Computed effective electron mass, density and band gap of crystals of space group I-4

The table lists the effective electron mass, density and band gap of 10 crystals of space group I-4. All values were calculated with LDA in VASP.

| crystal | electron mass (mₑ) | density (g/cm³) | band gap (eV) |
|---|---|---|---|
| Hf5GeN8 | 3.89 | 10.36 | 1.61 |
| SrTiSnPbO6 | 0.62 | 7.52 | 2.79 |
| In2CdTe4 | 0.08 | 6.06 | 0.74 |
| Ge5SnN8 | 0.20 | 6.05 | 1.56 |
| Ga2CdTe4 | 0.30 | 5.95 | 1.00 |
| Ga4Sb2PN | 0.05 | 5.79 | 0.34 |
| YInAg2Se4 | 0.18 | 5.58 | 0.94 |
| Ga5As4P | 0.05 | 5.23 | 0.78 |
| Al2CdTe4 | 0.30 | 5.21 | 1.60 |
| BAsO4 | 0.65 | 3.71 | 4.48 |

Averaged over the 3 crystals that contain nitrogen, the effective electron mass was 1.38 mₑ. For the remaining crystals the mean was 0.31 mₑ. A larger effective electron mass tended to go with a larger band gap in this table. Not every pair followed it. Hf5GeN8 had a larger effective electron mass than SrTiSnPbO6 (3.89 mₑ against 0.62 mₑ), but a band gap of 1.61 eV, which was smaller than the 2.79 eV of SrTiSnPbO6.

Band gaps calculated with LDA are usually smaller than measured ones.